**Computed distance to the site's neighbours and maximum atomic spin moment for point defects in crystals that contain oxygen**

This table covers 7 point defects in crystals that contain oxygen. The distance to the site's neighbours and maximum atomic spin moment shown for each were computed with LDA, and the runs were done in VASP.

```
crystal    crystal structure                     defect  mean distance to neighbours (Å)  max. spin moment of an atom (μB)
Sr2HfRuO6               I4/m                    8.33% F                           2.1201                             1.115
LiAlC2O6                 R-3  N-doped, cell of 40 atoms                           1.3003                             0.530
ZrHfO4                 P-4m2                    12.5% N                           2.5013                             0.486
ThHf2O6                P-31m                    16.7% N                           2.2190                             0.476
HfTi3O8                 P2/m                    12.5% N                           2.0622                             0.461
CdH2O2                     –             7.14% P, sheet                           1.4310                             0.276
CaHf2O5                 Cmcm  H-doped, cell of 32 atoms                           2.2902                             0.136
```

The distance to the site's neighbours is largest for ZrHfO4 with 12.5% N, with 2.5013 Å, and smallest for N-doped LiAlC2O6, with 1.3003 Å. In this table there is no clear relation between the distance to the site's neighbours and the maximum atomic spin moment.